# Calculated mean nearest-neighbour distance and density of states near the Fermi level for crystals that contain magnesium

For 10 crystals that contain magnesium, the table gives mean nearest-neighbour distance and density of states near the Fermi level. Everything in it was computed with MS2 in VASP.

```
crystal        structure  mean nearest-neighbour distance (Å)  DOS within 0.2 eV of the Fermi level (states/eV per atom)
MgPd           CsCl type                                 2.73                                                        0.4
Mg3PtTe2Se2         Pmmm                                 2.74                                                        0.3
Li2MgCd          Heusler                                 2.87                                                        0.3
Li2MgSn          Heusler                                 2.87                                                        0.2
Li2MgPb          Heusler                                 2.93                                                        0.3
Mg2AlTl            F-43m                                 3.06                                                        0.4
Mg2TlCd            F-43m                                 3.10                                                        0.4
LiNdMgHg           F-43m                                 3.15                                                        2.1
LaMg2        cubic Laves                                 3.26                                                        0.9
KNdMgHg            F-43m                                 3.46                                                        2.2
```

The largest mean nearest-neighbour distance here belongs to KNdMgHg, at 3.46 Å. The smallest mean nearest-neighbour distance belongs to MgPd, at 2.73 Å. As a rule, a higher density of states near the Fermi level goes along with a larger mean nearest-neighbour distance in this table, though it doesn't hold for every pair. MgPd and Li2MgPb go against it. The density of states near the Fermi level of MgPd is higher than that of Li2MgPb (0.4 states/eV per atom and 0.3 states/eV per atom), but the mean nearest-neighbour distance of MgPd is smaller: 2.73 Å compared with 2.93 Å.